## Mean nearest-neighbour distance and density for a set of crystals that contain tellurium

Using SevenNet with SevenNet-0+D3(BJ), we calculated the mean nearest-neighbour distance and density of 9 crystals that contain tellurium. The results are tabulated here. Unlike the other columns, the mean atomic mass comes from the formula alone.

```
crystal          mean atomic mass (u)  mean nearest-neighbour distance (Å)  density (g/cm³)
BiSbTe3 (P2/m)                  142.7                                 3.05            7.298
WTeS (P-3m1)                    114.5                                 2.52            9.378
YBiTe3 (R3m)                    136.1                                 3.04            6.786
Sb4Te2Se3S (Cm)                 101.1                                 2.86            6.040
BiSb3Te3S3 (Cm)                 105.3                                 2.82            6.262
HgCdTe2 (P-4m2)                 142.1                                 2.83            6.731
Sb2Te2O (C2/m)                  102.9                                 2.55            6.525
Sb2Te2Se (R3m)                  115.5                                 2.95            6.467
CuTeBr (Fddd)                    90.4                                 2.50            5.972
```

Where the mean atomic mass is higher, the mean nearest-neighbour distance is usually larger too. An exception is WTeS, whose mean atomic mass of 114.5 u exceeds that of Sb4Te2Se3S (101.1 u), yet whose mean nearest-neighbour distance (2.52 Å) is smaller than that of Sb4Te2Se3S (2.86 Å). HgCdTe2 and Sb2Te2Se also deviate from this trend. Although HgCdTe2 has the higher mean atomic mass (142.1 u against 115.5 u for Sb2Te2Se), its mean nearest-neighbour distance is smaller, at 2.83 Å compared with 2.95 Å. We find the smallest mean nearest-neighbour distance for CuTeBr, 2.50 Å, and the largest for BiSbTe3, 3.05 Å.